Point defects in crystals that contain thorium and their gap between filled and empty levels, outward shift of the neighbours and maximum shift of a host atom

The table lists 8 point defects in crystals that contain thorium. For each crystal it gives the gap between filled and empty levels, outward shift of the neighbours and maximum shift of a host atom. All values were calculated with PBEsol in the unnamed plane-wave code.

| crystal | crystal structure | defect | gap between filled and empty levels (eV) | mean outward shift of neighbours (Å) | max. shift of a host atom (Å) |
|---|---|---|---|---|---|
| ThSiO4 | I4_1/amd | Th vacancy, cell of 35 atoms | 0.000 | 0.115 | 0.12 |
| ThO2 | Pnma | Th vacancy, cell of 23 atoms | 0.000 | 0.193 | 0.45 |
| Th2CeO6 | Immm | Th vacancy, cell of 35 atoms | 0.000 | 0.155 | 0.16 |
| Th2SeN2 | I4/mmm | N vacancy, cell of 24 atoms | 0.000 | 0.089 | 0.09 |
| ThCs2Cl6 | P-3m1 | Cl vacancy, cell of 26 atoms | 0.353 | 0.105 | 0.26 |
| ThHf2O6 | P-31m | O vacancy, cell of 26 atoms | 1.038 | 0.023 | 0.10 |
| ThCl4 | I4_1/amd | Th vacancy, cell of 29 atoms | 1.549 | 0.257 | 0.56 |
| ThTi2O6 | C2/c | Th-on-Ti antisite, cell of 36 atoms | 2.918 | 0.202 | 0.54 |

Crystals with a larger outward shift of the neighbours mostly have a larger maximum shift of a host atom as well. This is a tendency, not a strict rule. The Th vacancy in ThSiO4 and the Cl vacancy in ThCs2Cl6 go against this tendency. The Th vacancy in ThSiO4 has the larger outward shift of the neighbours, 0.115 Å against 0.105 Å. Yet its maximum shift of a host atom is smaller, 0.12 Å against 0.26 Å. The largest maximum shift of a host atom belongs to the Th vacancy in ThCl4, with 0.56 Å. The smallest belongs to the N vacancy in Th2SeN2, with 0.09 Å.